Table: volume per atom and shear modulus of crystals that contain yttrium

We ran SevenNet-0 calculations in SevenNet for 18 crystals that contain yttrium. The table gives the resulting volume per atom and shear modulus for each of them.

```
crystal                   volume per atom (Å³)  shear modulus (GPa)
LaYTa2O8 (C2)                             13.4                   56
Y2SiGeO7 (Cm)                             14.0                   49
LaYCr2O6 (P4/mmm)                         11.8                   70
YSc4N5 (R-3m)                             12.2                  101
Y3AlN4 (R-3m)                             13.2                   74
LaYTi2S6 (Fm-3m)                          19.5                   28
LaLuYAlO6 (R3)                            13.6                   56
YNbO4 (P2_1)                              12.5                   62
YSc2InN4 (P4/mmm)                         12.8                   94
Y2Al8Co (P4/mmm)                          18.0                   33
YHfCoNi (Pmc2_1)                          17.9                   21
Na2YSe2F (Cmmm)                           24.3                   24
YTaO4 (Cmmm)                              13.7                   63
YScAl2N4 (Fmmm)                           11.0                  100
La3Y3Nb2O14 (Pm)                          14.4                   65
YNbO4 (P-1)                               12.9                   33
YMgIr (Imma)                              20.2                   21
YAlO3 (cubic perovskite)                  10.3                  112
```

The volume per atom and the shear modulus tend to move in opposite directions: where the volume per atom is larger, the shear modulus is usually lower. La3Y3Nb2O14 and YNbO4 (P-1) go against this tendency. With a volume per atom of 14.4 Å³, La3Y3Nb2O14 is above YNbO4 (P-1) (12.9 Å³), while the shear modulus of La3Y3Nb2O14, 65 GPa, is higher than that of YNbO4 (P-1), 33 GPa. Compare YSc2InN4 and YNbO4 (P-1): with a volume per atom of 12.8 Å³ and 12.9 Å³, they are very close, yet the shear modulus is 94 GPa for one and 33 GPa for the other.